Worked example: volume per atom, density and lattice parameter c for crystals of space group R3 that contain chlorine

We consider 6 crystals of space group R3 that contain chlorine. For each of them, volume per atom, density and lattice parameter c were calculated with r2SCAN+rVV10, using the unnamed code.

```
crystal  volume per atom (Å³)  density (g/cm³)    c (Å)
TiFeCl6                 22.84            2.876  17.3524
TiGaCl6                 23.69            2.894  17.4315
TiCoCl6                 22.62            2.932  17.1731
NiIClO8                 13.65            3.859  21.4344
PdIClO8                 14.23            4.208  21.4379
PtIClO8                 14.26            5.140  21.7848
```

Of all the crystals, PtIClO8 has the largest lattice parameter c, with 21.7848 Å. At the other end stands TiCoCl6, with 17.1731 Å. A tendency appears when we sort by the density. As the density becomes higher, the lattice parameter c mostly becomes larger. An exception to the trend: TiCoCl6 has a higher density than TiFeCl6 (2.932 g/cm³ against 2.876 g/cm³), but a smaller lattice parameter c (17.1731 Å against 17.3524 Å). Take NiIClO8 21.4344 Å, PdIClO8 21.4379 Å, PtIClO8 21.7848 Å. From one member to the next, a single element is replaced by the one below it in its group. Each step increases the lattice parameter c.